We calculated densities of states near the Fermi level for 7 crystals that contain cadmium with LDA, using SIESTA 5.4.2, and put the results in the table below. The atomic positions and cells were relaxed with PBE first. Just to be clear, the mean atomic mass comes from the formula, not from the calculations.

| crystal | DOS within 0.2 eV of the Fermi level (states/eV per atom) | mean atomic mass (u) |
|---|---|---|
| CdPt5As (P4/mmm) | 0.5 | 166.10 |
| Cd2RhW (Heusler) | 2.0 | 127.89 |
| YMgCdAu (F-43m) | 0.5 | 105.65 |
| Cd2Ni3Sn2 (C2/m) | 0.6 | 91.19 |
| GaCd4Ni5 (P4/m) | 0.6 | 81.28 |
| MgCd2GeO4 (P3m1) | 0.1 | 48.22 |
| CdCo3O4 (P-4m2) | 1.1 | 44.15 |

Cd2RhW has the highest density of states near the Fermi level here, 2.0 states/eV per atom. At the other end is MgCd2GeO4, with 0.1 states/eV per atom. Between density of states near the Fermi level and mean atomic mass there's no clear relation in this table.